### Sheets that contain tellurium, calculated interlayer binding energy and minimum direct gap

The interlayer binding energy and minimum direct gap of 9 sheets that contain tellurium in this table come from PBE+D3(BJ) calculations in GPAW.

| crystal | form | binding energy of the two layers (J/m²) | minimum direct gap (eV) |
|---|---|---|---|
| ScSbTe2Se | turned 180°, Se over Sc | 0.3695 | 0.394 |
| Sb2Te2Se | parallel, Se over Sb | 0.3775 | 0.461 |
| PtTe2 | parallel, Te over Te | 0.2983 | 0.520 |
| BiSbTe2Se | turned 180°, Te over Sb | 0.4156 | 0.549 |
| BiSbTe3 | turned 180°, Te over Sb | 0.4254 | 0.556 |
| ZnSnTe2 | parallel, Te over Zn | 0.3282 | 0.720 |
| BiAsTeSe2 | parallel, Te over Se | 0.2559 | 0.728 |
| MoTeSe | parallel, Se over Te | 0.3648 | 0.834 |
| WTeSe | turned 180°, Te over a hollow | 0.5200 | 0.969 |

In this table the minimum direct gap and the interlayer binding energy show no clear relation. The interlayer binding energy is highest for WTeSe, at 0.5200 J/m², and lowest for BiAsTeSe2, at 0.2559 J/m².